## Table of maximum atomic spin moment and density of states near the Fermi level for tin-doped crystals

Here we look at 10 tin-doped crystals. The table shows their maximum atomic spin moment and density of states near the Fermi level. We calculated these values with r2SCAN, using the unnamed code. Keep in mind how the structures were prepared. They were relaxed earlier with PBEsol.

| crystal | crystal structure | defect | max. spin moment of an atom (μB) | DOS within 0.4 eV of the Fermi level (states/eV per atom) |
|---|---|---|---|---|
| Zr2GaFe3 | P6_3/mmc | Sn-doped, cell of 36 atoms | 2.096 | 0.6 |
| Al4CoNi3 | Im-3m | Sn-doped, cell of 32 atoms | 1.222 | 0.4 |
| MnGaCu2Te4 | I-4 | Sn-doped, cell of 32 atoms | 4.111 | 0.3 |
| MnCo2Si | Heusler | Sn-doped, cell of 32 atoms | 3.136 | 0.3 |
| MnInO3 | P6_3/mmc | Sn-doped, cell of 30 atoms | 3.557 | 0.1 |
| ZrTi2Cr2N5 | R3m | Sn-doped, cell of 40 atoms | 2.383 | 0.3 |
| Fe2SiGe | P-6m2 | Sn-doped, cell of 36 atoms | 1.976 | 0.6 |
| Mn2IrGe | F-43m | Sn-doped, cell of 32 atoms | 3.430 | 0.8 |
| CsEuSi4 | Pmmm | Sn-doped, cell of 24 atoms | 6.706 | 1.0 |
| MnNi2Sb | Heusler | Sn-doped, cell of 32 atoms | 3.819 | 0.5 |

We looked for a connection between the maximum atomic spin moment and the density of states near the Fermi level. In this table, none is clearly visible. The density of states near the Fermi level is highest for Sn-doped CsEuSi4. Its value is 1.0 states/eV per atom. The density of states near the Fermi level is lowest for Sn-doped MnInO3. Its value is 0.1 states/eV per atom.